Point defects in crystals that contain germanium: density of states near the Fermi level, change in volume per atom and distance to the site's neighbours

In this section we turn to 9 point defects in crystals that contain germanium, whose density of states near the Fermi level, change in volume per atom and distance to the site's neighbours were calculated with PBEsol using GPAW and are set out in the table below.

```
crystal	crystal structure	defect	DOS within 0.4 eV of the Fermi level (states/eV per atom)	change in volume (%)	mean distance to neighbours (Å)
Ge5Sn	Imm2	20% As, +1.6% biaxial strain in the (100) plane	0.392	0.37	2.6082
Ta3SiGe5	C2	Hf-doped, cell of 27 atoms	0.307	0.91	2.7953
TiSiGe	F222	25% Nb	0.294	0.68	2.7305
WSiGe	I4mm	20% V	0.259	-0.95	2.6231
PdPtSiGe	Pmn2_1	25% Ga	0.247	-0.54	2.6607
MoSiGe	I4mm	Bi-doped, cell of 27 atoms	0.220	3.77	2.7720
Ge3Sn	P3m1	16.7% P	0.193	-1.98	2.5175
SiGe5C2	P3m1	As-doped, cell of 32 atoms	0.176	0.49	2.3882
Si2GeSn	P3m1	5.56% In	0.127	1.13	2.6618
```

The largest change in volume per atom in the table belongs to Bi-doped MoSiGe and the smallest to Ge3Sn with 16.7% P, the two values being 3.77 % and -1.98 %. The change in volume per atom and the distance to the site's neighbours tend to go together: where the change in volume per atom is larger, the distance to the site's neighbours is mostly larger as well. Compare As-doped SiGe5C2 and WSiGe with 20% V. Although the change in volume per atom of As-doped SiGe5C2 is larger (0.49 % against -0.95 %), its distance to the site's neighbours (2.3882 Å) is smaller than the 2.6231 Å of WSiGe with 20% V.